**Calculated elastic constant C33, elastic constant C13 and elastic constant C12 of crystals of space group I-4m2**

Calculated values of elastic constant C33, elastic constant C13 and elastic constant C12 for 9 crystals of space group I-4m2 are collected in the table. All calculations used PET-OMAD-S and were run in UPET.

| crystal | C33 (GPa) | C13 (GPa) | C12 (GPa) |
|---|---|---|---|
| AlGa2In2N5 | 220.52 | 132 | 63.4 |
| TaWMo2Si8 | 445.30 | 101 | 61.2 |
| VWMo2Si8 | 461.34 | 94 | 60.3 |
| NbWMo2Si8 | 442.68 | 97 | 59.3 |
| Al2SbP2N | 120.66 | 80 | 49.9 |
| Ge2Sn3C | 95.70 | 54 | 36.5 |
| Hg5SeS4 | 64.66 | 51 | 35.7 |
| In5BiSb4 | 59.01 | 34 | 20.9 |
| Al2GaSb3 | 73.39 | 35 | 16.7 |

The elastic constant C33 ranges from 59.01 GPa for In5BiSb4 to 461.34 GPa for VWMo2Si8. Ordered by elastic constant C12, the crystals fall roughly into the same order of elastic constant C33.

The trend does not hold for AlGa2In2N5 relative to VWMo2Si8. The elastic constant C12 is higher for AlGa2In2N5 (63.4 GPa) than for VWMo2Si8 (60.3 GPa), while the elastic constant C33 is lower for AlGa2In2N5 (220.52 GPa) than for VWMo2Si8 (461.34 GPa). Splitting the table into the 3 crystals that contain molybdenum and the rest gives a mean elastic constant C33 of 449.77 GPa for the first group and 105.66 GPa for the second. Along the series VWMo2Si8 461.34 GPa, NbWMo2Si8 442.68 GPa, TaWMo2Si8 445.30 GPa, only one element changes, moving down a group, but the elastic constant C33 does not change in one direction.